Computed bulk modulus and longitudinal speed of sound of crystals of space group C2

Below are 15 crystals of space group C2. For each, the bulk modulus and longitudinal speed of sound were calculated with PET-OMat-S, using UPET.

```
crystal,bulk modulus (GPa),longitudinal speed of sound (km/s)
Li2In2SeS3,35.03,4.0
Al6Sb2As3P,62.15,5.5
ZnSiSbAs,55.41,4.5
CdHg5Te2Se2S2,40.92,2.9
Ti4AlSi4Ge3,119.93,6.8
Cd4Sb6ICl,20.80,2.6
VCo2Ni2Mo,220.08,6.1
Cu2B2Te3S,76.53,4.8
TaNb3P4,188.94,6.7
MgHg3Ge2Se8,27.01,2.8
Ga4FeAgSe8,33.50,3.4
Al6Sb2AsP3,66.38,5.9
Si3GeO8,16.22,4.9
Ga4Ag2As2Se3S,53.53,4.1
YScIn2N4,158.79,6.5
```

The longitudinal speed of sound spans a range from 2.6 km/s for Cd4Sb6ICl to 6.8 km/s for Ti4AlSi4Ge3. Crystals with a higher longitudinal speed of sound tend to have a higher bulk modulus as well. The rule is not strict. Compare Si3GeO8 and CdHg5Te2Se2S2. The longitudinal speed of sound of Si3GeO8 is higher, at 4.9 km/s against 2.9 km/s. Yet its bulk modulus is lower: 16.22 GPa against 40.92 GPa. On average, the longitudinal speed of sound is 3.4 km/s for the 5 crystals that contain selenium, and 5.4 km/s for the rest.